### Computed densities for crystals that contain niobium

Calculated with LDA in the unnamed plane-wave code, the densities of 13 crystals that contain niobium are collected in the table below. The mean atomic mass is not a calculated result but follows from the formula.

| crystal | structure | mean atomic mass (u) | density (g/cm³) |
|---|---|---|---|
| Nb4CN3 | P-3m1 | 53.21 | 8.30 |
| Rb2TaNbO6 | P4/mmm | 54.08 | 7.06 |
| LaScNb2O8 | C2 | 41.47 | 5.82 |
| NbReS4 | P-6m2 | 67.89 | 6.51 |
| Nb2O5 | Pbam | 37.97 | 3.79 |
| YNbCd2O6 | Fm-3m | 50.26 | 6.15 |
| TiNbN2 | P4/mmm | 42.20 | 7.18 |
| Nb6C5N | C2/m | 52.62 | 8.11 |
| NbAs | I4_1md | 83.91 | 8.28 |
| CaTaNb2O6 | Amm2 | 50.28 | 6.93 |
| YNbPb2O6 | Fm-3m | 69.22 | 8.15 |
| Ta2Nb4C3 | Cm | 85.51 | 10.51 |
| NbO2 | rutile | 41.63 | 6.05 |

Of all entries, Ta2Nb4C3 shows the highest density and Nb2O5 the lowest, with 10.51 g/cm³ and 3.79 g/cm³ respectively. Crystals with a higher mean atomic mass mostly have a higher density as well. The tendency does not hold for NbReS4 and TiNbN2. Of the two, NbReS4 has the higher mean atomic mass (67.89 u against 42.20 u), while its density is lower: 6.51 g/cm³ against 7.18 g/cm³. In spite of the heavier atoms of NbReS4, each one takes up 17.3 Å³ against 9.8 Å³ in TiNbN2, and this makes NbReS4 the less dense crystal. Averaged over the 3 crystals that contain carbon, the density comes to 8.97 g/cm³. For the others the mean is 6.59 g/cm³.